## Crystals of two elements compared by minimum direct gap and maximum zone-centre phonon frequency without LO shift

Below you will find 15 crystals of two elements, each with its minimum direct gap and maximum zone-centre phonon frequency without LO shift. These numbers were calculated, not measured: the method is RPBE+D3, and the program is VASP.

```json
[
  {"crystal": "LiF", "structure": "rock salt", "minimum direct gap (eV)": 9.044, "max. phonon at Γ, no LO shift (cm⁻¹)": 249.89},
  {"crystal": "LiCl", "structure": "NiAs type", "minimum direct gap (eV)": 6.403, "max. phonon at Γ, no LO shift (cm⁻¹)": 419.44},
  {"crystal": "LiBr", "structure": "NiAs type", "minimum direct gap (eV)": 5.054, "max. phonon at Γ, no LO shift (cm⁻¹)": 379.14},
  {"crystal": "LiI", "structure": "NiAs type", "minimum direct gap (eV)": 4.395, "max. phonon at Γ, no LO shift (cm⁻¹)": 330.30},
  {"crystal": "AlN", "structure": "wurtzite", "minimum direct gap (eV)": 4.229, "max. phonon at Γ, no LO shift (cm⁻¹)": 722.62},
  {"crystal": "Li2Se", "structure": "antifluorite", "minimum direct gap (eV)": 3.749, "max. phonon at Γ, no LO shift (cm⁻¹)": 345.86},
  {"crystal": "CdCl2", "structure": "R-3m", "minimum direct gap (eV)": 3.716, "max. phonon at Γ, no LO shift (cm⁻¹)": 213.00},
  {"crystal": "Li2Te", "structure": "antifluorite", "minimum direct gap (eV)": 3.440, "max. phonon at Γ, no LO shift (cm⁻¹)": 302.67},
  {"crystal": "AlP", "structure": "zinc blende", "minimum direct gap (eV)": 3.359, "max. phonon at Γ, no LO shift (cm⁻¹)": 434.22},
  {"crystal": "SiC", "structure": "P6_3mc", "minimum direct gap (eV)": 3.349, "max. phonon at Γ, no LO shift (cm⁻¹)": 905.22},
  {"crystal": "AlP", "structure": "wurtzite", "minimum direct gap (eV)": 2.500, "max. phonon at Γ, no LO shift (cm⁻¹)": 432.51},
  {"crystal": "AlAs", "structure": "wurtzite", "minimum direct gap (eV)": 1.830, "max. phonon at Γ, no LO shift (cm⁻¹)": 360.98},
  {"crystal": "GaP", "structure": "zinc blende", "minimum direct gap (eV)": 1.813, "max. phonon at Γ, no LO shift (cm⁻¹)": 347.84},
  {"crystal": "GaN", "structure": "zinc blende", "minimum direct gap (eV)": 1.654, "max. phonon at Γ, no LO shift (cm⁻¹)": 519.58},
  {"crystal": "CdS", "structure": "wurtzite", "minimum direct gap (eV)": 1.349, "max. phonon at Γ, no LO shift (cm⁻¹)": 283.91}
]
```

Knowing the maximum zone-centre phonon frequency without LO shift of a crystal here does not tell you much about its minimum direct gap. The minimum direct gap runs from 1.349 eV for CdS up to 9.044 eV for LiF. On average, the minimum direct gap is 5.348 eV for the 6 crystals that contain lithium and 2.644 eV for the remaining ones. In the series LiCl 6.403 eV, LiBr 5.054 eV, LiI 4.395 eV, one element moves down its group step by step, and the minimum direct gap decreases with each step.